Using PBE calculations run in VASP, the net spin moment per atom outside the frozen 4f shells and formation energy were determined for 8 crystals of space group P6_3/mmc. The results are shown below. Unlike the other columns, the mean atomic mass does not come from the calculations. It is fixed by the formula of each crystal.

| crystal | net moment per atom, without frozen 4f (μB) | mean atomic mass (u) | formation energy (eV/atom) |
|---|---|---|---|
| Tm3YGa6Co2 | 0.035 | 94.33 | -0.59 |
| NdMnAl9 | 0.000 | 40.18 | -0.20 |
| Tm9V4P | 0.088 | 125.37 | -0.06 |
| ErNi2Sn | 0.000 | 100.84 | -0.42 |
| SmInFe5 | 1.495 | 77.77 | -0.02 |
| PrNi5Sn | 0.011 | 79.01 | -0.32 |
| Dy2V3Ir | 0.084 | 111.67 | -0.14 |
| DyNiAs | 0.000 | 98.70 | -1.06 |

On the whole, the formation energy follows the net spin moment per atom outside the frozen 4f shells, with crystals of larger net spin moment per atom outside the frozen 4f shells mostly showing a higher formation energy. The trend does not hold for every pair. For Tm3YGa6Co2 the net spin moment per atom outside the frozen 4f shells is 0.035 μB, larger than the 0.000 μB of NdMnAl9, but the formation energy of Tm3YGa6Co2 is -0.59 eV/atom, which is lower than the -0.20 eV/atom found for NdMnAl9.